The change in volume per atom and distance to the site's neighbours listed here for 11 point defects in crystals that contain magnesium are calculated values (PET-OMat-S, UPET).

| crystal | crystal structure | defect | change in volume (%) | mean distance to neighbours (Å) |
|---|---|---|---|---|
| Mg3MnTe4 | P-4m2 | Sb-doped, cell of 32 atoms | 1.870 | 3.0318 |
| MgHfN2 | I-42d | Al-doped, cell of 32 atoms | −1.887 | 1.9408 |
| MgZnO2 | P3m1 | 16.7% Fe | 0.608 | 2.0339 |
| Mg2In | P-62m | 16.7% Au | −2.973 | 3.0731 |
| MgZnCdO3 | Cm | Al-doped, cell of 36 atoms | −0.612 | 1.8134 |
| Mg4VN4 | P-43m | 6.25% C | 0.300 | 2.1930 |
| MgGeP2 | I-42d | 25% Ag | −0.735 | 2.5000 |
| MgCdTe2 | P3m1 | 11.1% In | 0.580 | 2.8786 |
| MgTiNi2Sb2 | I-42d | 12.5% Te | 0.252 | 2.8607 |
| MgSe | rock salt | P-doped, cell of 54 atoms | 0.095 | 2.5875 |
| MgZn4S5 | R3m | 20% P | 0.884 | 2.4861 |

A plot of change in volume per atom against distance to the site's neighbours for these crystals would show scatter rather than a trend. For Sb-doped Mg3MnTe4, the distance to the site's neighbours is 3.0318 Å and the change in volume per atom is 1.870 %. For Mg2In with 16.7% Au, they are 3.0731 Å and −2.973 %. The distances to the site's neighbours nearly agree, while the changes in volume per atom do not.